# Work function and density of states near the Fermi level of films with (001) faces

Listed here are 12 films with (001) faces with their work function and density of states near the Fermi level, all calculated at the RPBE level using GPAW 26.7.0. Before the calculations, the structures were relaxed using PBEsol.

| crystal | crystal structure | film | work function (eV) | DOS within 0.2 eV of the Fermi level (states/eV per atom) |
|---|---|---|---|---|
| Co(001) | fcc | 8.7 Å | 3.7 | 1.2 |
| CoB(001) | Pnma | 3.9 Å | 4.9 | 1.1 |
| NbPt2(001) | Immm | 4.2 Å | 5.3 | 1.0 |
| TiSi(001) | Pnma | 7.4 Å | 4.0 | 1.0 |
| PbBi(001) | rock salt | 16.0 Å | 3.9 | 0.7 |
| Ta3W2B5(001) | – | 8 Å, W at the surface | 4.0 | 0.5 |
| Mn3Cd2S5(001) | – | 12 Å, Cd at the surface | 2.8 | 0.4 |
| GaAlP2(001) | Pmmn | 14.4 Å | 4.7 | 0.4 |
| HfN(001) | rock salt | 6.8 Å | 2.1 | 0.3 |
| Al2Cu(001) | Immm | 12.4 Å | 3.9 | 0.3 |
| Au(001) | fcc | 8.2 Å | 4.9 | 0.3 |
| BeAu(001) | P2_13 | 11.6 Å | 4.0 | 0.2 |

The work function ranges from 2.1 eV for HfN(001) to 5.3 eV for NbPt2(001). We see no obvious link between work function and density of states near the Fermi level in this set.